The table below lists the density of states near the Fermi level and volume per atom of 11 crystals that contain silicon. All values were calculated with r2SCAN in GPAW 26.7.0.

| crystal | structure | DOS within 0.2 eV of the Fermi level (states/eV per atom) | volume per atom (Å³) |
|---|---|---|---|
| SiSb | P6/mmm | 0.461 | 22.5 |
| GaSi | wurtzite | 0.385 | 21.6 |
| ZrSi | rock salt | 0.218 | 19.7 |
| Si2Ge2SnC | Cm | 0.112 | 18.9 |
| W2Si | P-31m | 0.400 | 17.7 |
| Si6GeC | R3 | 0.103 | 16.1 |
| ZrPtRuSi2 | I-4m2 | 0.355 | 15.6 |
| Si3GeSnC3 | P3m1 | 0.123 | 14.1 |
| NiPtSi2 | Pmn2_1 | 0.268 | 13.7 |
| NiRu2SiGe2 | P3m1 | 0.895 | 13.1 |
| Ni4Si3Ge | Pm | 0.276 | 12.3 |

The density of states near the Fermi level ranges from 0.103 states/eV per atom for Si6GeC to 0.895 states/eV per atom for NiRu2SiGe2. No evident connection between the density of states near the Fermi level and the volume per atom can be discerned in these data. Among the crystals in the table, 3 contain carbon. Their mean density of states near the Fermi level is 0.113 states/eV per atom, compared with 0.407 states/eV per atom for the remainder.